**Computed density, formation energy, band gap and mean nearest-neighbour distance for crystals that contain oxygen**

For 9 crystals that contain oxygen, the density, formation energy, band gap and mean nearest-neighbour distance given below were obtained from PBEsol+D3 calculations carried out in SIESTA 5.4.2.

```
crystal,structure,density (g/cm³),formation energy (eV/atom),band gap (eV),mean nearest-neighbour distance (Å)
NaNO2,Imm2,2.2,-1.126,2.30,1.5699
Ca6GeSnO2,Fm-3m,3.7,-1.822,0.00,2.5437
KIO4,I4_1/a,3.8,-0.707,1.88,1.9849
NaAg3C2O6,P-3m1,5.1,-0.971,0.67,1.6907
BaSrO4,Cmmm,5.4,-2.164,2.43,1.8588
MgGaInO4,R3m,5.5,-2.164,1.99,1.9914
SiGeSn2O8,P-1,6.2,-1.933,1.16,1.8647
SnO2,rutile,6.7,-1.675,0.40,2.0792
ZnIn2SnO6,R3,7.0,-1.697,1.02,2.0625
```

The largest mean nearest-neighbour distance in the table belongs to Ca6GeSnO2 (2.5437 Å), the smallest mean nearest-neighbour distance to NaNO2 (1.5699 Å). A larger mean nearest-neighbour distance is, for most entries, accompanied by a smaller band gap.

The trend does not hold for MgGaInO4 and NaAg3C2O6. Although the mean nearest-neighbour distance of MgGaInO4, 1.9914 Å, is larger than that of NaAg3C2O6, 1.6907 Å, the band gap of MgGaInO4 (1.99 eV) is larger than that of NaAg3C2O6 (0.67 eV). Although the mean nearest-neighbour distance of BaSrO4, 1.8588 Å, is almost equal to that of SiGeSn2O8, 1.8647 Å, their band gaps differ clearly, at 2.43 eV and 1.16 eV. Band gaps calculated with PBEsol+D3 are usually smaller than measured ones. Whether each of these crystals can actually be made is not established by such calculations. Some are known only on paper.